The calculations cover 7 crystals that contain tin. They were run with PBE in VASP 6.6.1. The table collects the resulting densities of states near the Fermi level. The geometries come from an earlier relaxation with PBE+D3(BJ). The mean atomic mass follows from the formula, not from the calculations.

```
crystal,structure,mean atomic mass (u),DOS within 0.2 eV of the Fermi level (states/eV per atom)
VSn2S6,P-3m1,53.41,0.30
CuSnO2,P4mm,53.56,0.47
SnSO,P4/nmm,55.59,0.44
VSnSeS3,P3m1,57.47,0.54
SnO,P4/nmm,67.35,0.03
TiSnSe4,P2/m,80.41,0.29
ZrSnTe4,P2/m,120.06,0.46
```

There is no clear tendency linking the density of states near the Fermi level to the mean atomic mass here.